The following table gives surface energy and mean nearest-neighbour distance for each of 11 films with (11-20) faces, as calculated at the PET-MAD-S 1.6+D3(BJ) level in UPET.

| crystal | crystal structure | film | surface energy (J/m²) | mean nearest-neighbour distance (Å) |
|---|---|---|---|---|
| CdHgTeS(11-20) | P3m1 | 8.9 Å | 0.263 | 2.5643 |
| Ga2S3(11-20) | R-3c | 12.4 Å | 0.386 | 2.2596 |
| BaCaF4(11-20) | R-3m | 4.1 Å | 0.506 | 2.3007 |
| CdZnS2(11-20) | R3m | 7.9 Å | 0.560 | 2.3312 |
| Ga5SbAs2P2(11-20) | R3m | 6.1 Å | 0.845 | 2.3957 |
| AlBSbAs(11-20) | R3m | 3.9 Å | 0.868 | 2.1512 |
| Al4GaAsP4(11-20) | R3m | 3.9 Å | 0.883 | 2.2992 |
| Al2CS(11-20) | R3m | 3.4 Å | 0.908 | 1.9979 |
| AlGa4P5(11-20) | R3m | 5.8 Å | 1.117 | 2.3249 |
| InN(11-20) | wurtzite | 7.1 Å | 1.648 | 2.0938 |
| TiSiC2(11-20) | R3m | 6.3 Å | 2.367 | 1.8654 |

When the crystals are compared pairwise, the one with the larger mean nearest-neighbour distance mostly has the lower surface energy. Not every pair follows the rule. For Ga5SbAs2P2(11-20) the mean nearest-neighbour distance is 2.3957 Å and for Ga2S3(11-20) it is 2.2596 Å, yet the surface energy of Ga5SbAs2P2(11-20) (0.845 J/m²) is higher than that of Ga2S3(11-20) (0.386 J/m²). The same kind of deviation is seen between AlGa4P5(11-20) and AlBSbAs(11-20). The mean nearest-neighbour distance of AlGa4P5(11-20) is larger than that of AlBSbAs(11-20) (2.3249 Å and 2.1512 Å), and yet the surface energy of AlGa4P5(11-20) is higher, at 1.117 J/m² against 0.868 J/m². Among these crystals, TiSiC2(11-20) has the highest surface energy (2.367 J/m²), while CdHgTeS(11-20) has the lowest (0.263 J/m²). If the table is split into the 4 crystals that contain sulfur and the remainder, the mean surface energy is 0.529 J/m² in the first group and 1.176 J/m² in the second.